The table below lists the mean nearest-neighbour distance and density of 13 crystals of space group Cmc2_1, calculated with PET-OMat-S+D3(BJ) in UPET. No calculation is needed for the mean atomic mass, which is fixed by the formula of each crystal.

```
crystal   mean nearest-neighbour distance (Å)  mean atomic mass (u)  density (g/cm³)
ScHS2                                   1.949                 27.52            2.401
ScHO2                                   1.543                 19.49            3.080
Li2GeO3                                 1.810                 22.42            3.523
Na2Se3                                  2.689                 56.58            4.020
IF3                                     2.005                 45.97            4.167
Zn2CdS3                                 2.366                 56.56            4.429
HgCl2                                   2.360                 90.50            5.207
GaIn2As3                                2.524                 87.35            5.463
La2Ti2O7                                1.978                 44.14            5.792
HgBr2                                   2.517                120.13            6.136
ZrGeTe4                                 2.756                112.38            6.611
GaIn2N3                                 2.029                 56.90            6.663
AuSi2N3                                 1.814                 49.19            7.343
```

Where a crystal has a larger mean nearest-neighbour distance than another, its mean atomic mass is in most cases higher as well. An exception is found for Na2Se3 and HgCl2: Na2Se3 has the larger mean nearest-neighbour distance of the two (2.689 Å against 2.360 Å), yet its mean atomic mass is lower (56.58 u against 90.50 u). This is also observed for Zn2CdS3 and GaIn2N3. Here, Zn2CdS3 is found to have the larger mean nearest-neighbour distance of the two (2.366 Å, against 2.029 Å for GaIn2N3), but a mean atomic mass of 56.56 u, which is lower than the 56.90 u of GaIn2N3. In terms of mean nearest-neighbour distance, ZrGeTe4 comes out on top with 2.756 Å, and ScHO2 at the bottom with 1.543 Å.